Below are the band gap, ionisation energy and electron affinity for 11 films with (110) faces. I computed every value with rSCAN in GPAW. I used structures relaxed beforehand with PBEsol.

\begin{tabular}{lrrrrr}
\hline
crystal & crystal structure & film & band gap (eV) & ionisation energy (eV) & electron affinity (eV) \\
\hline
LiH(110) & rock salt & 12.6 Å & 3.4 & 4.54 & 1.1 \\
SiGe(110) & zinc blende & 13.7 Å, H-capped & 1.1 & 4.64 & 3.5 \\
Ge(110) & diamond & 8.0 Å, H-capped & 1.2 & 4.65 & 3.4 \\
Na2Te(110) & antifluorite & 10.2 Å & 2.6 & 4.93 & 2.4 \\
ZnSnAs2(110) & I-42d & 8.3 Å & 0.6 & 5.14 & 4.5 \\
CdTe(110) & zinc blende & 11.4 Å & 1.7 & 5.54 & 3.8 \\
GaP(110) & zinc blende & 5.8 Å & 0.6 & 5.70 & 5.1 \\
GaCuSe2(110) & I-42d & 4.0 Å & 2.1 & 5.79 & 3.7 \\
AlP(110) & zinc blende & 7.7 Å & 1.7 & 6.11 & 4.4 \\
GeS2(110) & I-42d & 9.8 Å & 2.3 & 6.96 & 4.7 \\
LiCl(110) & rock salt & 12.6 Å & 5.8 & 7.04 & 1.2 \\
\hline
\end{tabular}

Crystals with a larger band gap mostly have a smaller electron affinity, though not in every case. Compare GeS2(110) and SiGe(110). The band gap of GeS2(110) is larger (2.3 eV against 1.1 eV), and still its electron affinity is larger (4.7 eV against 3.5 eV).